**Results for point defects in crystals that contain silver: substitution energy, density of states near the Fermi level and change in volume per atom**

Below are calculated values of the substitution energy, density of states near the Fermi level and change in volume per atom for 10 point defects in crystals that contain silver. The method is PBEsol, and the program is VASP.

\begin{tabular}{lrrrrr}
\hline
crystal & crystal structure & defect & substitution energy (eV) & DOS within 0.4 eV of the Fermi level (states/eV per atom) & change in volume (\%) \\
\hline
AlAgTe2 & Pm & Pt-doped, cell of 32 atoms & -1.27 & 0.5 & -0.81 \\
Cu3Ag3Au2 & P4mm & Pt-doped, cell of 32 atoms & -0.20 & 0.3 & -0.56 \\
TiAg & P4/nmm & Au-doped, cell of 32 atoms & -0.63 & 0.6 & -0.03 \\
Cu3Ag2Se4 & P-43m & Li-doped, cell of 36 atoms & -2.42 & 0.6 & -1.69 \\
Ag2O & CdI2 type & Pb-doped, cell of 27 atoms & -1.84 & 0.5 & 2.72 \\
MgZnAg6 & P4/mmm & Al-doped, cell of 32 atoms & 0.25 & 0.3 & -0.62 \\
TaAgS3 & Cmcm & P-doped, cell of 30 atoms & 1.39 & 0.2 & -0.36 \\
Ag3As & P6\_3cm & Ge-doped, cell of 24 atoms & -0.17 & 0.2 & -0.52 \\
In4CuAg & I422 & Pt-doped, cell of 24 atoms & -1.28 & 0.4 & -1.22 \\
Ag5Pb2O6 & P-31m & Cu-doped, cell of 26 atoms & -0.27 & 0.1 & -1.66 \\
\hline
\end{tabular}

- Crystals with a higher density of states near the Fermi level mostly have a lower substitution energy. There are exceptions.
- The tendency fails for Al-doped MgZnAg6 and Cu-doped Ag5Pb2O6. Of the two, Al-doped MgZnAg6 has the higher density of states near the Fermi level, with 0.3 states/eV per atom against 0.1 states/eV per atom. But the substitution energy of Al-doped MgZnAg6 is higher: 0.25 eV against -0.27 eV.
- Au-doped TiAg and Pb-doped Ag2O also depart from the trend. With 0.6 states/eV per atom, Au-doped TiAg has a higher density of states near the Fermi level than Pb-doped Ag2O, which has 0.5 states/eV per atom. The substitution energy of Au-doped TiAg (-0.63 eV) is still higher than the substitution energy of Pb-doped Ag2O (-1.84 eV).
- At the top of the range in substitution energy stands P-doped TaAgS3, with 1.39 eV. At the bottom stands Li-doped Cu3Ag2Se4, with -2.42 eV.

All defects here carry no charge. The energies refer to exchange of atoms with the pure elements.